Results for films that contain niobium: mean nearest-neighbour distance and work function

Listed below are 15 films that contain niobium with their mean nearest-neighbour distance and work function. All values were calculated with r2SCAN in the unnamed plane-wave code.

| crystal | crystal structure | film | mean nearest-neighbour distance (Å) | work function (eV) |
|---|---|---|---|---|
| TiNbO4(010) | Cmmm | 3.4 Å | 1.9423 | 5.28 |
| TaNbAsP(100) | Imm2 | 6.7 Å | 2.4822 | 4.75 |
| TaNbP2(100) | Imm2 | 8.3 Å | 2.4665 | 4.72 |
| NbW2Mo(001) | – | 9 Å, Nb at the surface | 2.6787 | 4.69 |
| Nb3Si3GeAs2(100) | – | 10 Å, Ge at the surface | 2.5743 | 4.52 |
| MgNbPt2(110) | P4/mmm | 8.1 Å | 2.7599 | 4.51 |
| Nb7Ru(100) | I4/mmm | 9.1 Å | 2.7118 | 4.45 |
| TaNbAl6(010) | C2/m | 9.6 Å | 2.6905 | 4.38 |
| NbWSi2C4(11-20) | P3m1 | 6.3 Å | 1.8858 | 4.25 |
| Nb2Al3Cu(10-10) | P6_3/mmc | 8.8 Å | 2.5937 | 4.22 |
| Ta2NbO6(10-10) | P-3m1 | 9.4 Å | 1.9845 | 4.21 |
| NbSi2(11-20) | P6_422 | 8.7 Å | 2.5451 | 4.15 |
| Ta2NbC3(001) | Immm | 14.1 Å | 2.1796 | 4.03 |
| NbAl5(10-10) | P6_322 | 13.0 Å | 2.7326 | 3.95 |
| ZrNbN2(11-20) | P-6m2 | 6.1 Å | 2.0943 | 3.83 |

The work function is largest for TiNbO4(010) (5.28 eV) and smallest for ZrNbN2(11-20) (3.83 eV). Within this table, the mean nearest-neighbour distance gives no clear indication of the work function.